Outward shift of the neighbours, maximum shift of a host atom and defect formation energy of point defects in crystals that contain zinc

The table covers 8 point defects in crystals that contain zinc. Their outward shift of the neighbours, maximum shift of a host atom and defect formation energy were not measured but calculated, using PBEsol as implemented in GPAW.

```
crystal     crystal structure                               defect  mean outward shift of neighbours (Å)  max. shift of a host atom (Å)  defect formation energy (eV)
ZnS                  P4_2/mnm          S vacancy, cell of 31 atoms                                -0.240                           0.71                         3.490
Zn2HgTe2Se               P3m1  Te-on-Hg antisite, cell of 24 atoms                                 0.114                           0.71                         2.120
Zn2SeS                  P-4m2   Zn-on-S antisite, cell of 32 atoms                                 0.110                           0.23                         4.748
ScZnInO4                  R3m  Sc-on-Zn antisite, cell of 28 atoms                                -0.006                           0.22                        -3.915
Zn2CdHgS4                P3m1  Zn-on-Cd antisite, cell of 32 atoms                                -0.146                           0.21                        -0.422
Y2ZnS4                 spinel   Y-on-Zn antisite, cell of 28 atoms                                 0.168                           0.17                        -2.446
ZnCdO2                 P4/mmm  Zn-on-Cd antisite, cell of 32 atoms                                -0.110                           0.12                        -0.894
ZnCdTeSe                  R3m  Cd-on-Te antisite, cell of 28 atoms                                 0.050                           0.11                         3.582
```

In this set, the defect formation energy did not follow the maximum shift of a host atom in any clear way. The 3 crystals that contain cadmium had a mean maximum shift of a host atom of 0.15 Å, the others one of 0.41 Å. The energies listed are for neutral defects, taking the pure elements as the source and sink of exchanged atoms.